# Computed values of mean nearest-neighbour distances for crystals of space group Pm that contain silicon

I used GPAW with PBEsol to calculate the mean nearest-neighbour distances of 10 crystals of space group Pm that contain silicon. The table collects the results. The mean atomic mass is listed for reference and follows from the formula alone.

```
crystal        mean nearest-neighbour distance (Å)  mean atomic mass (u)
TiCoNi2Si4                                  2.3403                 42.07
ZrTi2NiSi4                                  2.4175                 44.75
Si3Sn3P8                                    2.3189                 49.16
Ti2CoNiPd2Si2                               2.4299                 60.30
TaNi3Si3Ge                                  2.3567                 64.24
Zr2NiPtSi4                                  2.5063                 68.57
Pd4Si3Ge                                    2.4458                 72.82
Hf2NiPtSi4                                  2.5045                 90.39
Hf4W3MoSi8                                  2.5179                 99.13
Pt8Si7Ge                                    2.4296                114.37
```

No crystal here has a mean nearest-neighbour distance above that of Hf4W3MoSi8 (2.5179 Å) or below that of Si3Sn3P8 (2.3189 Å). In most pairs of crystals, the one with the higher mean atomic mass also has the larger mean nearest-neighbour distance. I note Pt8Si7Ge and Zr2NiPtSi4 as one departure from the rule. The mean atomic mass of Pt8Si7Ge (114.37 u) is higher than that of Zr2NiPtSi4 (68.57 u), and still its mean nearest-neighbour distance, 2.4296 Å, is smaller than 2.5063 Å.